Calculated values only: maximum zone-centre phonon frequency without LO shift, mean nearest-neighbour distance and minimum optical phonon frequency of 15 crystals of space group Amm2 that contain phosphorus, obtained with VASP at the PBEsol level. Mean atomic mass follows from the chemical formula alone and is given for comparison.

\begin{tabular}{lrrrr}
\hline
crystal & mean atomic mass (u) & max. phonon at Γ, no LO shift (cm⁻¹) & mean nearest-neighbour distance (Å) & min. optical phonon at Γ (cm⁻¹) \\
\hline
In8As5P3 & 86.6 & 314.81 & 2.583 & 45.57 \\
In4AsP3 & 78.4 & 315.78 & 2.556 & 46.88 \\
Ga2In2SbP3 & 73.0 & 327.57 & 2.463 & 20.51 \\
Al8As5P3 & 42.7 & 420.99 & 2.405 & 76.07 \\
Ga4As3P & 66.8 & 339.30 & 2.405 & 60.21 \\
Ga4SbP3 & 61.7 & 355.24 & 2.390 & 46.35 \\
Al3InP4 & 40.0 & 430.84 & 2.385 & 63.77 \\
Al4AsP3 & 34.5 & 425.87 & 2.379 & 81.65 \\
B4AsP3 & 26.4 & 790.36 & 1.966 & 168.79 \\
Al4PN3 & 22.6 & 662.29 & 1.964 & 144.85 \\
TaPb2PO6 & 72.2 & 862.45 & 1.894 & -184.88 \\
B4AsP2N & 24.3 & 909.06 & 1.790 & 168.81 \\
ZrPN3 & 32.8 & 1080.99 & 1.734 & 64.02 \\
HfPN3 & 50.3 & 1100.45 & 1.729 & 73.25 \\
B4PN3 & 14.5 & 1095.03 & 1.629 & 268.44 \\
\hline
\end{tabular}

The minimum optical phonon frequency ranges from -184.88 cm⁻¹ for TaPb2PO6 to 268.44 cm⁻¹ for B4PN3. Broadly, where the minimum optical phonon frequency is higher, the mean atomic mass is lower. Not every pair fits. In8As5P3 has 45.57 cm⁻¹ for the minimum optical phonon frequency and TaPb2PO6 has -184.88 cm⁻¹, but the mean atomic mass of In8As5P3 (86.6 u) is higher than that of TaPb2PO6 (72.2 u). Mean minimum optical phonon frequency: 202.01 cm⁻¹ for the 3 crystals that contain boron, 44.85 cm⁻¹ for all others.

Negative values in the phonon frequencies below are imaginary frequencies written with a minus sign. Where one appears, the structure is not stable as given.